# Crystals of the Cu3Au type that contain aluminium: elastic constant C12, volume per atom and transverse speed of sound

This screening covers 7 crystals of the Cu3Au type that contain aluminium. For each crystal, the elastic constant C12, volume per atom and transverse speed of sound were computed at the PET-OMAD-S level using UPET 0.3.1.

\begin{tabular}{lrrr}
\hline
crystal & C12 (GPa) & volume per atom (Å³) & transverse speed of sound (km/s) \\
\hline
ScAl3 & 44.96 & 16.9 & 4.5 \\
ZrAl3 & 65.89 & 16.9 & 3.7 \\
Al3Rh & 105.65 & 14.2 & 3.1 \\
Al3Cu & 57.70 & 14.7 & 2.9 \\
HfAl3 & 84.21 & 16.7 & 2.7 \\
Al3Ag & 72.44 & 16.3 & 2.6 \\
AlAu3 & 136.54 & 16.4 & 0.8 \\
\hline
\end{tabular}

There is an inverse tendency between transverse speed of sound and elastic constant C12. Crystals with a higher transverse speed of sound mostly show a lower elastic constant C12. The trend does not hold for Al3Rh and Al3Ag. Al3Rh has a higher transverse speed of sound than Al3Ag (3.1 km/s and 2.6 km/s). Its elastic constant C12 of 105.65 GPa is still higher than the 72.44 GPa of Al3Ag. Of all crystals listed, AlAu3 has the highest elastic constant C12 (136.54 GPa). ScAl3 has the lowest elastic constant C12 (44.96 GPa).